## Calculated mean nearest-neighbour distance, density of states near the Fermi level and formation energy of crystals of space group R-3m

Listed below are 9 crystals of space group R-3m with their mean nearest-neighbour distance, density of states near the Fermi level and formation energy. The values were calculated in the unnamed plane-wave code at the r2SCAN level.

| crystal | mean nearest-neighbour distance (Å) | DOS within 0.2 eV of the Fermi level (states/eV per atom) | formation energy (eV/atom) |
|---|---|---|---|
| In4C3 | 2.2338 | 0.025 | 0.8403 |
| BaHfH6 | 2.0348 | 0.068 | -0.2412 |
| WB3 | 1.8696 | 0.093 | -0.3126 |
| Li5Sn2 | 2.7812 | 0.156 | -0.4382 |
| ZnCu | 2.5813 | 0.261 | -0.0646 |
| Hf4NbN5 | 2.2376 | 0.311 | -1.7360 |
| Zr3Hf2N5 | 2.2656 | 0.311 | -1.9243 |
| FePtSi4 | 2.3045 | 0.347 | -0.3175 |
| Zr2AlRh4Bi | 2.6427 | 0.367 | -0.8036 |

- Of the crystals in the table, In4C3 had the highest formation energy, at 0.8403 eV/atom, and Zr3Hf2N5 the lowest, at -1.9243 eV/atom.
- In most cases, a higher formation energy went with a lower density of states near the Fermi level.
- One counterexample was ZnCu, whose formation energy of -0.0646 eV/atom was higher than that of WB3, at -0.3126 eV/atom. Its density of states near the Fermi level, 0.261 states/eV per atom, was nevertheless higher than the 0.093 states/eV per atom found for WB3.
- The formation energy of WB3, -0.3126 eV/atom, was close to that of FePtSi4, -0.3175 eV/atom. Their densities of states near the Fermi level differed clearly, however: 0.093 states/eV per atom against 0.347 states/eV per atom.
- A mean formation energy of -1.3005 eV/atom was found for the 3 crystals that contain hafnium, compared with -0.1827 eV/atom for the remaining ones.